Bulk modulus, volume per atom and Debye temperature of crystals of space group Pmmm, calculated

Calculated values of bulk modulus, volume per atom and Debye temperature follow for 10 crystals of space group Pmmm. Method: PET-OMat-S. Program: UPET.

| crystal | bulk modulus (GPa) | volume per atom (Å³) | elastic Debye temperature (K) |
|---|---|---|---|
| CuAgPdSn | 109 | 16.7 | 231.0 |
| Ti2TaNbAl12 | 113 | 15.9 | 570.8 |
| FePd3 | 133 | 14.7 | 308.6 |
| AlNiCu | 114 | 14.4 | 399.5 |
| NbCoRhRu | 233 | 14.0 | 471.3 |
| TaCoSi2 | 176 | 13.3 | 299.8 |
| Fe2CoPt | 185 | 12.7 | 309.6 |
| NbVIr2O8 | 227 | 11.2 | 482.8 |
| Fe2Co3Ni3 | 181 | 11.0 | 472.4 |
| Sc3AlN4 | 205 | 10.8 | 889.0 |

The bulk modulus of NbCoRhRu is the highest in the set (233 GPa). The bulk modulus of CuAgPdSn is the lowest (109 GPa). Crystals with a higher bulk modulus mostly have a smaller volume per atom. Compare NbCoRhRu and Fe2Co3Ni3. Bulk modulus: 233 GPa and 181 GPa. Volume per atom: 14.0 Å³ and 11.0 Å³. So NbCoRhRu has the higher bulk modulus but the larger volume per atom. The 4 crystals that contain cobalt have a mean bulk modulus of 194 GPa. The others average 150 GPa.